For 10 crystals that contain tantalum, the table lists formation energy, density and volume per atom. These are calculated values, obtained with PET-OMat-S in UPET 0.3.1. Unlike the other values, the mean atomic mass does not depend on the calculations, only on the formula.

```
crystal     structure  formation energy (eV/atom)  mean atomic mass (u)  density (g/cm³)  volume per atom (Å³)
Ta2Nb2AsP3         Cm                       -0.86                  89.4              9.0                16.451
TiTa3C4          C2/m                       -0.74                  79.8             12.0                11.003
Ta2NbCr3N6       P31m                       -0.65                  57.9              8.0                12.008
TaVAsP           Imm2                       -0.62                  84.4              9.0                15.667
ZrTaSiC           R3m                       -0.59                  78.1              8.6                15.142
TiTa4Al18W       Cmmm                       -0.30                  60.0              6.3                15.822
Ta4Co7Cu         C2/m                       -0.17                 100.0             13.0                12.761
TaRhW2         P4/mmm                        0.03                 162.9             16.6                16.265
Hf2Ta           P-3m1                        0.15                 179.3             14.2                20.976
Ta2Ge2SnC       I-4m2                        0.25                 106.3              8.1                21.889
```

On the whole, crystals with a higher density also have a higher mean atomic mass, though not without exceptions. The trend breaks down for TiTa3C4 and Ta2Ge2SnC. Although TiTa3C4 has the higher density of the two (12.0 g/cm³ and 8.1 g/cm³), its mean atomic mass is lower than that of Ta2Ge2SnC (79.8 u and 106.3 u). Although the atoms of Ta2Ge2SnC are heavier than those of TiTa3C4, it is still less dense, because its volume per atom is larger: 21.889 Å³ compared with 11.003 Å³. Of all the crystals here, TaRhW2 has the highest density (16.6 g/cm³) and TiTa4Al18W the lowest (6.3 g/cm³).